For 13 films with (100) faces, the following table gives the density of states near the Fermi level and surface energy as calculated with PBE in the unnamed plane-wave code.

```
crystal,crystal structure,film,DOS within 0.2 eV of the Fermi level (states/eV per atom),surface energy (J/m²)
VNi3(100),I4/mmm,5.3 Å,1.48,2.69
ScNbB2(100),Pmn2_1,9.5 Å,0.58,2.50
Al2Cu(100),I4/mcm,6.1 Å,0.41,1.27
TiRuO4(100),P-42_1m,9.3 Å,0.70,1.06
Si2GeC(100),Pmn2_1,5.0 Å,0.33,0.91
LiTiO2(100),I4_1/amd,6.1 Å,0.24,0.89
AlBP2(100),C2/m,5.9 Å,0.16,0.61
Pt2SiGe(100),Pmma,9.9 Å,0.18,0.53
MgIn3(100),I4/mmm,4.6 Å,0.65,0.50
Cu3SbSe4(100),I-42m,14.3 Å,0.59,0.49
AlIn6(100),C2/m,5.8 Å,0.53,0.33
Sr4PdPb(100),Pmn2_1,5.3 Å,0.83,0.32
PdSe2(100),Pbca,9.5 Å,0.42,0.22
```

Of all the crystals in the table, VNi3(100) has the highest density of states near the Fermi level at 1.48 states/eV per atom, while AlBP2(100) has the lowest density of states near the Fermi level at 0.16 states/eV per atom. The density of states near the Fermi level does not follow the surface energy in any obvious way across this set of crystals.